The table below gives effective hole mass and volume per atom for 10 crystals that contain antimony, calculated with PBE using VASP.

```
crystal              hole mass (mₑ)  volume per atom (Å³)
NaTa2Ag3Sb2O12 (R3)           2.560                 12.26
Sc4AlInSb6 (Cm)               0.801                 35.31
Cs5AuSb2 (R-3m)               0.782                 47.52
ScBiSb2Te3Se3 (Pm)            0.629                 32.02
ScGaSb2Te5Se (Pm)             0.442                 34.37
Al3Ga2SbAs2P2 (Cm)            0.335                 23.62
Li5SbO (F-43m)                0.247                 16.95
AlGa2SbP2 (Imm2)              0.161                 23.70
Al3GaSb2As2 (Fmm2)            0.129                 26.80
Al4BiSb2As (I-42m)            0.119                 29.09
```

Of the crystals listed, NaTa2Ag3Sb2O12 has the largest effective hole mass (2.560 mₑ) and Al4BiSb2As the smallest (0.119 mₑ). Sorting by effective hole mass does not put the crystals in any recognisable order of volume per atom.